# Maximum shift of a host atom, outward shift of the neighbours and maximum gap near the Fermi level of sulfur vacancies

For this report, 7 sulfur vacancies were studied. Their maximum shift of a host atom, outward shift of the neighbours and maximum gap near the Fermi level, as calculated with PBE+D3(BJ) in GPAW, are shown in the table.

```
crystal     crystal structure                                                                 defect  max. shift of a host atom (Å)  mean outward shift of neighbours (Å)  max. gap near the Fermi level (eV)
WMoS4                   P-6m2                              S vacancy (next to 3 W), cell of 23 atoms                           0.05                                −0.043                                0.43
MoS2                 P6_3/mmc                                            S vacancy, cell of 23 atoms                           0.04                                −0.027                                0.21
Ga2SeS                   P3m1                              S vacancy (site 1 of 4), cell of 47 atoms                           0.29                                −0.292                                0.52
W2Se3S                   P3m1                                            S vacancy, cell of 23 atoms                           0.05                                −0.046                                0.44
Ga3InSe2S2               P3m1                             S vacancy (next to 3 In), cell of 31 atoms                           0.24                                −0.236                                0.46
HfS2                CdI2 type    S vacancy, +3% biaxial strain in the (0001) plane, cell of 26 atoms                           0.34                                 0.340                                1.20
GaS                  P6_3/mmc  S vacancy, +0.8% biaxial strain in the (0001) plane, cell of 31 atoms                           0.18                                −0.176                                0.54
```

When the crystals are compared, those with a larger maximum gap near the Fermi level usually also show a larger maximum shift of a host atom, though there may be exceptions. The S vacancy in GaS departs from this tendency: its maximum gap near the Fermi level is larger than that of the S vacancy in Ga2SeS (0.54 eV against 0.52 eV), yet its maximum shift of a host atom is smaller (0.18 Å against 0.29 Å). A mean maximum shift of a host atom of 0.24 Å is found for the 3 crystals that contain gallium, while the other crystals have a mean of 0.12 Å.